Here we have 15 crystals of space group P4/mmm. For each one, the maximum zone-centre phonon frequency without LO shift, volume per atom, formation energy and density were calculated with MACE-MPA-0 in MACE.

```
crystal     max. phonon at Γ, no LO shift (cm⁻¹)  volume per atom (Å³)  formation energy (eV/atom)  density (g/cm³)
HfNiPb5                                   105.05                26.066                      0.2534            11.59
Cu2AgIr                                   219.53                14.008                      0.1756            12.66
Mg3Mn2Ni                                  258.16                16.165                      0.1283             4.13
HfNiGe5                                   174.55                18.011                     −0.0246             7.91
Zn2GaNi3                                  220.37                12.219                     −0.3013             8.53
Al4Ni5Cu                                  339.05                11.876                     −0.5394             6.50
InP2BrO4                                  483.54                13.174                     −1.0132             5.05
NbSn2BiO6                                 724.84                15.450                     −1.4796             6.83
Zr2AuPO6                                  709.17                13.671                     −1.6691             6.15
TaInPb2O6                                 738.42                14.308                     −1.9476             9.36
TiNbPb2O6                                 455.02                13.290                     −2.2648             8.14
MgSc2GeO6                                 915.60                10.509                     −2.3508             4.47
LaLuTi2O6                                 679.59                11.895                     −3.1731             7.06
Ba3Ti2TaO9                                554.95                13.652                     −3.1912             6.75
BaCaZr2O6                                 783.81                14.903                     −3.3027             5.08
```

The formation energy and the maximum zone-centre phonon frequency without LO shift tend to go opposite ways. A higher formation energy usually comes with a lower maximum zone-centre phonon frequency without LO shift. There can be exceptions. TaInPb2O6 and Ba3Ti2TaO9 break the pattern. The formation energy of TaInPb2O6 is higher: −1.9476 eV/atom against −3.1912 eV/atom. But its maximum zone-centre phonon frequency without LO shift is higher: 738.42 cm⁻¹ against 554.95 cm⁻¹. MgSc2GeO6 has the highest maximum zone-centre phonon frequency without LO shift here, 915.60 cm⁻¹. HfNiPb5 has the lowest, 105.05 cm⁻¹. 9 of the crystals contain oxygen. Their average maximum zone-centre phonon frequency without LO shift comes to 671.66 cm⁻¹. The other crystals average 219.45 cm⁻¹.